Properties of crystals that contain gold: densities of states near the Fermi level

This table gives calculated densities of states near the Fermi level for 8 crystals that contain gold. The calculations used LDA and were run in SIESTA. For the relaxation of the structures, which was done first, PBEsol was used. Unlike the other columns, the mean atomic mass is derived from the formula rather than from the calculations.

| crystal | structure | DOS within 0.2 eV of the Fermi level (states/eV per atom) | mean atomic mass (u) |
|---|---|---|---|
| AuRhPb4 | I422 | 0.52 | 188.11 |
| InAuTeSe | P4mm | 0.42 | 129.59 |
| CuAuTe | Cmcm | 0.21 | 129.37 |
| In2Ag3Au | P-6m2 | 0.23 | 125.04 |
| Nb3Au | Pm-3n | 1.44 | 118.92 |
| In3Cu4Au | P-6m2 | 0.31 | 99.45 |
| Cu3Au | Cu3Au type | 0.25 | 96.90 |
| GaAu2BC2 | P-6m2 | 0.26 | 83.08 |

At 1.44 states/eV per atom, Nb3Au has the highest density of states near the Fermi level in the table, and CuAuTe, at 0.21 states/eV per atom, has the lowest. For the crystals listed, the mean atomic mass varies without any clear dependence on the density of states near the Fermi level.